Calculated formation energy and density of states near the Fermi level of crystals of space group I4/mcm

We calculated the formation energy and density of states near the Fermi level of 9 crystals of space group I4/mcm with PBE, using Quantum ESPRESSO, and the results are collected in the following table.

```
crystal  formation energy (eV/atom)  DOS within 0.2 eV of the Fermi level (states/eV per atom)
LuBiO3                       −1.580                                                      0.149
CsAgF3                       −1.876                                                      0.224
RbAgF3                       −1.869                                                      0.228
KAgF3                        −1.854                                                      0.249
In2Ag                        −0.033                                                      0.418
CaIrO3                       −1.558                                                      0.496
PdPb2                        −0.202                                                      0.517
Ta2Ag                         0.494                                                      0.787
Ta2Ni                        −0.238                                                      0.989
```

Crystals with a higher formation energy tend to have a higher density of states near the Fermi level as well. An exception is LuBiO3: its formation energy (−1.580 eV/atom) is higher than that of RbAgF3 (−1.869 eV/atom), yet its density of states near the Fermi level (0.149 states/eV per atom) is lower than that of RbAgF3 (0.228 states/eV per atom).